In this table you will find 7 crystals that contain lutetium. I computed their band gap and effective electron mass with PBE, running VASP 6.6.1. For the structures I relied on a prior relaxation with PBEsol, a separate method from the one behind these numbers. The mean atomic mass in the table is not a result of the calculations. It follows directly from the formula. Band gaps calculated with PBE are usually smaller than measured ones. These calculations do not tell me whether all of these crystals can be made, and some of them exist only on paper.

```json
[
  {"crystal": "Lu2ZnS4 (spinel)", "band gap (eV)": 0.715, "electron mass (mₑ)": 0.2, "mean atomic mass (u)": 77.65},
  {"crystal": "Lu2GaInO6 (P-6m2)", "band gap (eV)": 2.295, "electron mass (mₑ)": 0.3, "mean atomic mass (u)": 63.05},
  {"crystal": "Lu3InN4 (C2/m)", "band gap (eV)": 1.219, "electron mass (mₑ)": 0.3, "mean atomic mass (u)": 86.97},
  {"crystal": "LiLu4AlS8 (F-43m)", "band gap (eV)": 1.274, "electron mass (mₑ)": 0.4, "mean atomic mass (u)": 70.73},
  {"crystal": "La2LuAlO6 (Pm)", "band gap (eV)": 3.375, "electron mass (mₑ)": 0.6, "mean atomic mass (u)": 57.58},
  {"crystal": "La2LuScO6 (Pm)", "band gap (eV)": 3.591, "electron mass (mₑ)": 0.7, "mean atomic mass (u)": 59.37},
  {"crystal": "LaLuY2O6 (Pm)", "band gap (eV)": 4.068, "electron mass (mₑ)": 1.1, "mean atomic mass (u)": 58.77}
]
```

At one end of the range in effective electron mass stands LaLuY2O6 with 1.1 mₑ, at the other Lu2ZnS4 with 0.2 mₑ. If I compare two crystals from the table, the one with the larger effective electron mass more often than not has the larger band gap. I would point to LiLu4AlS8 and Lu2GaInO6 as a case that goes against this. Although LiLu4AlS8 has the larger effective electron mass (0.4 mₑ, compared with 0.3 mₑ), its band gap (1.274 eV) is smaller than that of Lu2GaInO6 (2.295 eV).